Calculated values (PBEsol, SIESTA) of the density of states near the Fermi level, surface energy and work function are tabulated for 6 films with (110) faces.

```
crystal       crystal structure    film  DOS within 0.2 eV of the Fermi level (states/eV per atom)  surface energy (J/m²)  work function (eV)
BeCo2Si(110)            Heusler   7.5 Å                                                       0.66                    2.9                5.08
WSiGe(110)                 I4mm   6.9 Å                                                       0.64                    2.3                4.33
RhPb(110)             CsCl type  11.7 Å                                                       0.93                    0.6                4.06
Li2InNi(110)              F-43m   4.3 Å                                                       0.47                    1.0                3.41
TiN(110)              rock salt   8.9 Å                                                       0.37                    3.1                2.86
LiMg(110)             CsCl type   4.8 Å                                                       0.59                    0.7                2.70
```

Crystals with a higher density of states near the Fermi level mostly have a larger work function as well. RhPb(110) and BeCo2Si(110) run against this. RhPb(110) has the higher density of states near the Fermi level (0.93 states/eV per atom against 0.66 states/eV per atom), but its work function, 4.06 eV, is smaller than the 5.08 eV of BeCo2Si(110).